Crystals of two elements: elastic constant C13, mean nearest-neighbour distance and bulk modulus

The data set covers 10 crystals of two elements. For each of them it gives the elastic constant C13, mean nearest-neighbour distance and bulk modulus, calculated with PBE+D3 using CP2K 2026.2.

```
crystal  structure  C13 (GPa)  mean nearest-neighbour distance (Å)  bulk modulus (GPa)
P2Se3         R-3m         18                               2.5730                38.5
Bi2Se3        R-3m         19                               2.9271                32.4
InP           R-3m         26                               2.4068                56.3
CdTe      wurtzite         28                               2.8412                39.5
Ba2S3       I4_1md         28                               2.7174                34.9
BP            R-3m         32                               1.8602               161.8
SiC       wurtzite         47                               1.8854               218.6
SiC         P6_3mc         50                               1.8874               218.6
Ba2O3       I4_1md         50                               2.2091                57.1
ZnO       wurtzite         93                               1.9979               128.6
```

At the top end of the elastic constant C13 range stands ZnO with 93 GPa. The bottom end is P2Se3 with 18 GPa. As a tendency, elastic constant C13 and bulk modulus rise together. Entries with a higher elastic constant C13 generally show a higher bulk modulus. Against this tendency, ZnO has a higher elastic constant C13 than SiC (wurtzite) (93 GPa against 47 GPa) but a lower bulk modulus (128.6 GPa against 218.6 GPa).